## Volume per atom and density across crystals that contain silicon

This table brings together 10 crystals that contain silicon and reports their volume per atom and density, which we compute with PBE in VASP. The mean atomic mass does not come from the calculations but follows directly from the formula.

| crystal | structure | mean atomic mass (u) | volume per atom (Å³) | density (g/cm³) |
|---|---|---|---|---|
| Mo2Si5 | P6_3/mmc | 47.48 | 14.11 | 5.59 |
| RuSi4 | R-3m | 42.68 | 14.21 | 4.99 |
| SiC | Cmcm | 20.05 | 10.12 | 3.29 |
| SiB2 | Pmmn | 16.57 | 8.79 | 3.13 |
| Si3F2 | Fmmm | 24.45 | 16.45 | 2.47 |
| SiB | P-6m2 | 19.45 | 14.46 | 2.23 |
| SiO2 | P4_32_12 | 20.03 | 15.34 | 2.17 |
| Si4C | P-62m | 24.87 | 19.13 | 2.16 |
| Li4Si | Cmmm | 11.17 | 18.05 | 1.03 |
| K3ScSi | Pm-3m | 38.07 | 64.56 | 0.98 |

Of all entries, K3ScSi shows the largest volume per atom (64.56 Å³), while SiB2 shows the smallest (8.79 Å³). The table shows a tendency for the volume per atom to decrease as the density increases. One exception involves Mo2Si5 and SiB2. Although Mo2Si5 has the higher density, with 5.59 g/cm³ against 3.13 g/cm³, its volume per atom of 14.11 Å³ is larger than that of SiB2, 8.79 Å³. Mo2Si5 has more volume per atom than SiB2 and is still the denser crystal. Its atoms are heavier on average, at 47.48 u compared with 16.57 u, and this accounts for the difference.